## Computed elastic constant C11, minimum optical phonon frequency and shear modulus for a set of crystals that contain gold

Calculated values (PBEsol, Quantum ESPRESSO 7.5) of the elastic constant C11, minimum optical phonon frequency and shear modulus are tabulated for 14 crystals that contain gold.

```
crystal,C11 (GPa),min. optical phonon at Γ (cm⁻¹),shear modulus (GPa)
GaAuS2 (R-3m),100.05,66.53,23
KAu3Se2 (P-3m1),34.38,40.83,8
ScAlAu2 (Heusler),151.53,68.95,26
AuPdSn (I4/mmm),155.65,54.31,28
AgAuSn (I4/mmm),120.96,39.77,25
Li2InAu (F-43m),73.73,119.22,23
AuIrS2 (R-3m),176.10,78.48,39
ScAuS2 (R-3m),78.66,72.30,17
Au3Pb (Cu3Au type),121.91,49.39,6
CdAu3 (Cu3Au type),166.31,75.54,24
TaAu (P4/mmm),324.46,108.51,82
Zr3Au (Pm-3n),241.85,88.88,60
TiInAu (half-Heusler),164.86,168.44,46
Zn3Au (Cu3Au type),155.11,83.63,27
```

As a rule, the elastic constant C11 rises with the shear modulus in this table. An exception is Li2InAu: its shear modulus is higher than that of Au3Pb (23 GPa against 6 GPa), yet its elastic constant C11 is lower (73.73 GPa against 121.91 GPa).